Crystals of space group P4/mmm: calculated densities of states near the Fermi level

We calculated the densities of states near the Fermi level of 13 crystals of space group P4/mmm with HSEsol, using the unnamed plane-wave code, and collect the results in the table below. Structural relaxation had been carried out separately with r2SCAN before the properties were computed. The mean atomic mass is determined by the composition and is therefore not an outcome of the calculations.

\begin{tabular}{lrr}
\hline
crystal & mean atomic mass (u) & DOS within 0.2 eV of the Fermi level (states/eV per atom) \\
\hline
Al5Co4Ru & 47.17 & 0.17 \\
Al4CuIr5 & 113.26 & 0.17 \\
Al4CuRh5 & 68.60 & 0.19 \\
Ru3WSi2 & 90.54 & 0.25 \\
Ru3MoSi2 & 75.89 & 0.27 \\
TiAl2Pt & 74.23 & 0.28 \\
Al4Ni5Cu & 46.49 & 0.31 \\
TiAl2Ni & 40.13 & 0.32 \\
InAu2Pd & 153.79 & 0.35 \\
TaRu3Si2 & 90.05 & 0.41 \\
NbRu3Si2 & 75.38 & 0.41 \\
InNiAu2 & 141.86 & 0.41 \\
TiAl2Co & 40.19 & 0.47 \\
\hline
\end{tabular}

We find no evident connection between the mean atomic mass and the density of states near the Fermi level for this set of crystals. TiAl2Pt and NbRu3Si2 have nearly the same mean atomic mass (74.23 u and 75.38 u) but clearly different values of the density of states near the Fermi level (0.28 states/eV per atom and 0.41 states/eV per atom). For the 3 crystals that contain copper, we obtain a mean density of states near the Fermi level of 0.22 states/eV per atom, while the rest average 0.33 states/eV per atom.